Calculations with HSE06@PBE in GPAW give the band gaps of the 16 crystals that contain tellurium listed here. All structures used here had previously been relaxed with PBE. Unlike the other columns, the mean atomic mass is not calculated but taken from the formula of each crystal.

| crystal | structure | mean atomic mass (u) | band gap (eV) |
|---|---|---|---|
| RbSrLaTeO6 | F-43m | 53.56 | 4.84 |
| Hf4Te3SO20 | Pm | 51.74 | 3.26 |
| Mg6Te2SeS3 | P31m | 48.02 | 2.73 |
| Zn3BeTe4 | Cc | 89.44 | 2.44 |
| SrZnTeO | Cmcm | 74.15 | 2.24 |
| MgZn3Te4 | Cm | 91.36 | 1.97 |
| MgZn2CdTe4 | Cm | 97.23 | 1.87 |
| Mg2CdHgTe4 | Cm | 109.00 | 1.61 |
| Zn4Cd4TeSeS6 | Fmm2 | 69.38 | 1.61 |
| ZnCd3Te4 | P-43m | 114.13 | 1.37 |
| Ga2HgTe4 | I-4 | 121.49 | 1.27 |
| Cd4Te3S | P-4m2 | 108.06 | 1.20 |
| CdPbTeSe | Pmm2 | 131.55 | 0.96 |
| CsKTe3 | Cmc2_1 | 110.96 | 0.80 |
| Hg3PbTe2Se2 | Pm | 152.76 | 0.78 |
| Ge3Sn2Te5 | C2/m | 109.33 | 0.43 |

Among these crystals, the band gap is largest for RbSrLaTeO6 and smallest for Ge3Sn2Te5, at 4.84 eV and 0.43 eV respectively. There is a tendency for the mean atomic mass to be lower where the band gap is larger. One counterexample is Ga2HgTe4, whose band gap of 1.27 eV is larger than that of Ge3Sn2Te5 (0.43 eV), although its mean atomic mass, 121.49 u, is higher than the 109.33 u of Ge3Sn2Te5. The same holds for MgZn3Te4 and Zn4Cd4TeSeS6: although MgZn3Te4 has a larger band gap, 1.97 eV compared with 1.61 eV, its mean atomic mass (91.36 u) is higher than that of Zn4Cd4TeSeS6 (69.38 u). Taking the 3 crystals that contain oxygen as a group, their mean band gap is 3.45 eV. The remaining crystals average 1.46 eV.